Computed formation energy, minimum direct gap and mean nearest-neighbour distance, crystals that contain silicon

This table holds formation energy, minimum direct gap and mean nearest-neighbour distance of 9 crystals that contain silicon, each computed with PBEsol using GPAW 26.7.0.

| crystal | structure | formation energy (eV/atom) | minimum direct gap (eV) | mean nearest-neighbour distance (Å) |
|---|---|---|---|---|
| MgSiO3 | C2/c | -2.83 | 4.786 | 1.71 |
| Na2ZnSiO4 | C222_1 | -2.14 | 3.325 | 1.85 |
| Zn2SiO4 | spinel | -1.96 | 2.515 | 1.80 |
| MgSiN2 | I-42d | -1.22 | 3.552 | 1.84 |
| Ca4SiGe | P4/mmm | -0.53 | 0.452 | 3.08 |
| SiGeSnN4 | Cm | -0.23 | 1.098 | 1.91 |
| K3SiH7 | P4/mbm | -0.21 | 2.924 | 2.01 |
| HfSi4C5 | I-4m2 | -0.10 | 0.538 | 1.93 |
| Si5PbC6 | P31m | 0.08 | 2.454 | 1.91 |

Crystals with a larger mean nearest-neighbour distance mostly have a higher formation energy. Not every pair follows this. For Ca4SiGe the mean nearest-neighbour distance is 3.08 Å, for Si5PbC6 it is 1.91 Å, yet the formation energy of Ca4SiGe, at -0.53 eV/atom, is lower than the 0.08 eV/atom of Si5PbC6.

The formation energy spans -2.83 eV/atom (MgSiO3) to 0.08 eV/atom (Si5PbC6). Averaged over the 3 crystals that contain oxygen, the formation energy is -2.31 eV/atom, against -0.37 eV/atom for the remaining ones.